Entries: 6 crystals that contain copper. Columns: maximum zone-centre phonon frequency without LO shift, mean nearest-neighbour distance, refractive index and minimum optical phonon frequency, as calculated with PBEsol in VASP.

| crystal | max. phonon at Γ, no LO shift (cm⁻¹) | mean nearest-neighbour distance (Å) | long-wavelength refractive index | min. optical phonon at Γ (cm⁻¹) |
|---|---|---|---|---|
| Na2CuBr3 (P-3m1) | 213.7 | 2.80 | 2.00 | 25.2 |
| Sr2CuBrO2 (R-3m) | 644.7 | 2.24 | 1.98 | 56.4 |
| LaCuO2 (P6_3/mmc) | 707.3 | 1.95 | 2.22 | 31.3 |
| AlGaCu2O4 (P2/m) | 728.6 | 1.87 | 2.40 | 83.0 |
| ScAlCu2O4 (P-3m1) | 760.5 | 1.88 | 2.43 | 57.1 |
| Cu2SiO3 (Cmc2_1) | 1019.6 | 1.71 | 2.19 | 64.8 |

Crystals with a higher minimum optical phonon frequency mostly have a smaller mean nearest-neighbour distance. Not every pair follows this. For Sr2CuBrO2 the minimum optical phonon frequency is 56.4 cm⁻¹, for LaCuO2 it is 31.3 cm⁻¹, yet the mean nearest-neighbour distance of Sr2CuBrO2, at 2.24 Å, is larger than the 1.95 Å of LaCuO2. Of all entries, AlGaCu2O4 has the highest minimum optical phonon frequency at 83.0 cm⁻¹, while Na2CuBr3 has the lowest at 25.2 cm⁻¹.